Films that contain aluminium: ionisation energy and minimum direct gap

For each of 12 films that contain aluminium, ionisation energy and minimum direct gap are given. These were obtained with SCAN, run in VASP 6.6.1. The geometries used here come from an earlier relaxation with PBE.

```
crystal,crystal structure,film,ionisation energy (eV),minimum direct gap (eV)
VAlO4(100),I-4m2,7.4 Å,8.35,1.668
AlN(11-20),wurtzite,9.4 Å,6.09,3.445
AlGa2P2N(010),–,"7 Å, P at the surface",5.79,2.123
AlCuS2(110),I-42d,9.4 Å,5.70,1.944
AlB2N3(100),I-4m2,8.2 Å,5.67,1.867
Al2Ga3As3P2(11-20),R3m,6.0 Å,5.49,0.682
AlInAs2(11-20),R3m,8.4 Å,5.39,1.505
Al2SbAs(11-20),R3m,8.5 Å,5.29,1.519
AlGa2Sb2As(100),Imm2,4.3 Å,5.09,0.915
AlInBiSb(11-20),R3m,6.9 Å,4.72,0.451
MgAl2N2(11-20),R-3m,9.1 Å,4.13,1.209
YAl3N4(100),C2/m,19.8 Å,3.74,1.431
```

At 8.35 eV, the ionisation energy of VAlO4(100) is the highest in the table. The lowest is that of YAl3N4(100), at 3.74 eV. Where the ionisation energy is higher, the minimum direct gap is usually larger as well. Against this trend, the minimum direct gap of Al2Ga3As3P2(11-20) (0.682 eV) is smaller than that of YAl3N4(100) (1.431 eV), even though the ionisation energy of Al2Ga3As3P2(11-20) (5.49 eV) is higher than that of YAl3N4(100) (3.74 eV). One more exception concerns VAlO4(100) and AlGa2P2N(010). The ionisation energy is higher for VAlO4(100) (8.35 eV) than for AlGa2P2N(010) (5.79 eV), while the minimum direct gap of VAlO4(100) (1.668 eV) is smaller than that of AlGa2P2N(010) (2.123 eV).